Here we look at 19 crystals of space group Pm that contain germanium. Their formation energy and mean nearest-neighbour distance were calculated in the unnamed plane-wave code with r2SCAN, and the table below shows the results. Keep in mind that the mean atomic mass needs no calculation at all: the formula alone determines it.

| crystal | formation energy (eV/atom) | mean nearest-neighbour distance (Å) | mean atomic mass (u) |
|---|---|---|---|
| PdIr3Si3Ge | -0.62 | 2.4119 | 105.00 |
| Ni3Pt5Si7Ge | -0.58 | 2.3601 | 88.79 |
| Ni2PdPtGe4 | -0.35 | 2.3926 | 88.68 |
| Nb3Ru3Si2GeSn | -0.30 | 2.4725 | 82.94 |
| ZrSiGe4Sn2 | 0.17 | 2.5472 | 80.91 |
| Hf5GeN8 | -1.43 | 1.9947 | 76.94 |
| IrRu7Si6Ge2 | -0.51 | 2.4432 | 75.84 |
| Ni6Ir2Si3Ge | -0.46 | 2.3162 | 74.46 |
| Zr2HfTiSi3Ge | -0.85 | 2.5864 | 70.71 |
| Ni5Pd3Si2Ge6 | -0.33 | 2.3726 | 69.04 |
| Si4Ge3Sn2Pb2C5 | 0.56 | 2.0816 | 65.13 |
| Ni8Si3Ge5 | -0.33 | 2.3009 | 57.31 |
| GeSn5N8 | 0.18 | 1.9773 | 55.59 |
| Si6GeSn2PbC6 | 0.26 | 2.0042 | 47.36 |
| Si3GeSnC3 | 0.23 | 1.9779 | 38.95 |
| HfSi4GeN8 | -1.07 | 1.7574 | 33.97 |
| Si5GeP8 | 0.01 | 2.2362 | 32.92 |
| ZrSi4GeN8 | -1.05 | 1.7586 | 27.73 |
| TiSi4GeN8 | -1.10 | 1.7492 | 24.64 |

If you plot the mean atomic mass against the mean nearest-neighbour distance, most points follow a rising trend, so a larger mean nearest-neighbour distance usually means a higher mean atomic mass. You can see an exception in Zr2HfTiSi3Ge and Ni3Pt5Si7Ge: Zr2HfTiSi3Ge has the larger mean nearest-neighbour distance of the two, 2.5864 Å compared with 2.3601 Å, and still its mean atomic mass (70.71 u) is lower than that of Ni3Pt5Si7Ge (88.79 u). As for the mean nearest-neighbour distance, the two ends of the range are marked by Zr2HfTiSi3Ge with 2.5864 Å and by TiSi4GeN8 with 1.7492 Å.